Band gaps across crystals of three elements

This entry collects band gaps of 16 crystals of three elements. We calculated everything with HSEsol, using VASP 6.6.1. The crystal structures were relaxed beforehand with PBE. The mean atomic mass is not a calculated result. It follows directly from the formula.

```
crystal           structure  mean atomic mass (u)  band gap (eV)
NaScF4                 R-3m                 23.99           8.53
TiSiC2                  R3m                 24.99           2.04
ZrTi3O8                C222                 30.23           3.68
ZrTiO4                 P2/c                 33.85           4.22
ScSbO4                 Cmmm                 38.45           2.99
HfSi2N4                  Cc                 41.53           2.95
WSnO5                Pmn2_1                 54.65           2.00
GaSbN2                 P3m1                 54.87           0.62
PbZrO3     cubic perovskite                 69.28           3.37
Cs2Ni3Se4              Fmmm                 84.20           1.95
GaIn2As3                 Cc                 87.35           0.27
In2CdSe4              I-42m                 93.99           1.48
In2SbAs                P3m1                106.58           0.00
InCuTe2               I-42d                108.39           0.68
In6Sb5P               P-4m2                110.72           0.00
Hg4Te3Se               P3m1                158.02           0.00
```

Mean band gap: 0.49 eV for the 5 crystals that contain indium, 2.94 eV for all others. Roughly speaking, mean atomic mass runs against band gap: a larger band gap mostly goes with a lower mean atomic mass. PbZrO3 and TiSiC2 don't fit this. The band gap of PbZrO3 is larger (3.37 eV vs. 2.04 eV), but its mean atomic mass of 69.28 u is higher than the 24.99 u of TiSiC2.